Computed data for crystals that contain copper: elastic constant C11 and shear modulus

We calculated the elastic constant C11 and shear modulus of 14 crystals that contain copper with PET-OMAD-S in UPET. The table collects the results.

| crystal | C11 (GPa) | shear modulus (GPa) |
|---|---|---|
| AlCuAg (R3m) | 168 | 43.72 |
| Al2Cu4Pt (R3m) | 218 | 59.63 |
| CdCu2Ag (P4/mmm) | 156 | 36.82 |
| CuAg (R-3m) | 201 | 41.45 |
| MgZnCu2 (Heusler) | 103 | 30.76 |
| VCu3S4 (I-42m) | 113 | 19.29 |
| Hf2ZnCuSi4 (P-4m2) | 226 | 83.29 |
| Ti2CuAu (P4mm) | 185 | 66.68 |
| CuAgPdBi (P3m1) | 97 | 14.44 |
| CuScO2 (R-3m) | 202 | 31.97 |
| LuTlCu2 (Heusler) | 115 | 30.80 |
| Ti2ZnCuSi4 (P-4m2) | 227 | 82.89 |
| TiCu (CsCl type) | 131 | 19.88 |
| Cu3Au3Sn5Bi (P3m1) | 110 | 27.11 |

A higher elastic constant C11 mostly goes with a higher shear modulus. Against this tendency, CuScO2 has a higher elastic constant C11 than AlCuAg (202 GPa and 168 GPa) and still a lower shear modulus (31.97 GPa and 43.72 GPa). The shear modulus ranges from 14.44 GPa for CuAgPdBi to 83.29 GPa for Hf2ZnCuSi4. For the 3 crystals that contain zinc, the mean shear modulus is 65.65 GPa, compared with 35.62 GPa for the rest.